### Table of electron affinity and minimum direct gap for films with (010) faces

Calculated values of electron affinity and minimum direct gap for 10 films with (010) faces follow. All runs used r2SCAN+D3(BJ)-ATM in the unnamed code.

```
crystal          crystal structure                     film  electron affinity (eV)  minimum direct gap (eV)
Nb2Se3(010)                 P2_1/m                    3.4 Å                    4.67                     0.18
RuPSe(010)                  P2_1/c                    5.9 Å                    4.71                     0.43
Y2ScInN4(010)                 C2/m                    8.4 Å                    2.86                     0.65
ZnHg2Te3(010)                    –  13 Å, Te at the surface                    4.09                     0.95
AlGa3As2P2(010)                 Cm                    9.8 Å                    4.30                     1.57
SrCaZn4P4(010)                C2/m                    4.0 Å                    2.49                     1.95
Sc2TaNbO8(010)                Cmmm                    3.5 Å                    4.05                     2.77
Al2SiGeO7(010)                  Cm                    7.8 Å                    4.03                     3.74
YNbO4(010)                    C2/c                    5.5 Å                    2.83                     4.58
BaZnF4(010)                 Cmc2_1                   21.8 Å                    2.17                     5.42
```

Where the electron affinity is larger, the minimum direct gap is mostly smaller. One exception: AlGa3As2P2(010) has a larger electron affinity than Y2ScInN4(010) (4.30 eV against 2.86 eV), while its minimum direct gap is larger (1.57 eV against 0.65 eV). The largest electron affinity belongs to RuPSe(010), the smallest to BaZnF4(010).